For 9 crystals that contain nitrogen we calculated the maximum zone-centre phonon frequency without LO shift and band gap with PBEsol, using Quantum ESPRESSO 7.5, and the results are collected in the following table.

| crystal | max. phonon at Γ, no LO shift (cm⁻¹) | band gap (eV) |
|---|---|---|
| NbMoN2 (P4/mmm) | 449 | 0.0 |
| ZrNbCN (P3m1) | 710 | 0.0 |
| MgSnN2 (R3m) | 667 | 0.0 |
| Sc4AlN5 (I4/m) | 593 | 0.2 |
| Y2ScGaN4 (P4mm) | 728 | 0.3 |
| Sc2AlInN4 (Pmm2) | 656 | 1.2 |
| YGa3N4 (P3m1) | 722 | 1.6 |
| YAl2N3 (P3m1) | 774 | 2.1 |
| Al2BN3 (I-4m2) | 973 | 2.8 |

As a rule of thumb for this table, the maximum zone-centre phonon frequency without LO shift is higher in crystals whose band gap is larger. Not every pair fits. Sc4AlN5 has a band gap of 0.2 eV and ZrNbCN one of 0.0 eV, so the band gap of Sc4AlN5 is larger, but the maximum zone-centre phonon frequency without LO shift of Sc4AlN5 is lower: 593 cm⁻¹, compared with 710 cm⁻¹ for ZrNbCN.